None of the values below were measured. The band gap and effective electron mass of these 14 crystals of 5 elements were calculated with AM05 in SIESTA. Before these calculations, the crystal structures had been relaxed with PBEsol. Unlike the other columns, the mean atomic mass needs no calculation, since the formula alone fixes it.

```
crystal        structure  band gap (eV)  mean atomic mass (u)  electron mass (mₑ)
Mg8Hg4Te7Se4S       P3m1            0.6                  93.2                0.08
RbKY2Cd2As4           Cm            0.7                  82.7                0.33
ZrHfSn2Pb4O12       Amm2            2.2                  76.4                0.45
Mg8Hg4TeSe4S7       P3m1            0.9                  69.4                0.12
Al2Ga3InAs4N2         Cm            0.8                  58.8                0.08
BaAlGaBr2O3        P-62c            2.7                  55.2                0.34
BaSrHfTiO6        P4/mmm            1.8                  54.7                0.65
Al2Ga3InAs2N4         P1            1.3                  48.7                0.13
BaAlGaCl2O3        P-62c            3.2                  44.1                0.36
HfSiGeSnO8            P2            2.3                  43.8                0.38
HfSiGeSnO8           I-4            2.6                  43.8                0.35
Al2Ga3InAsN5          P3            1.4                  43.6                0.17
BaAlGaH2O3         P-62c            2.7                  35.5                1.14
ScAlGaInO6            R3            3.1                  35.2                0.34
```

Among the 4 crystals that contain barium, the mean effective electron mass is 0.62 mₑ. For all the others it is 0.24 mₑ. By and large, the larger the band gap, the larger the effective electron mass. Not every pair fits. With a band gap of 3.1 eV, ScAlGaInO6 is ahead of BaSrHfTiO6 at 1.8 eV, but its effective electron mass of 0.34 mₑ is smaller than the 0.65 mₑ of BaSrHfTiO6.

As a rule, AM05 gives band gaps that are smaller than those found by measurement.